The density and formation energy of 11 crystals that contain bismuth were computed at the PBEsol level with VASP 6.6.1. The table below gives the results.

```
crystal     structure  density (g/cm³)  formation energy (eV/atom)
Ga4CdNiBi4       C222            8.893                        0.10
SrAg4BiAs         R3m            8.692                       -0.26
AgBiO2           C2/m            8.068                       -0.80
SrLa3Bi2         Immm            7.573                       -0.68
Ba2VBiO6       P4/mmm            7.174                       -2.30
YbEuMg4Bi4       C2/m            7.095                       -0.59
LiIn2Bi       Heusler            7.079                       -0.10
BaInBi         I4_1md            6.905                       -0.56
AuBiS4           P2/m            6.476                       -0.11
Ga2InBiAs2       P3m1            6.187                       -0.12
B3BiO6             C2            4.834                       -2.23
```

Across the table, the density ranged from 4.834 g/cm³ for B3BiO6 to 8.893 g/cm³ for Ga4CdNiBi4. No clear relation between the density and the formation energy appeared in this table.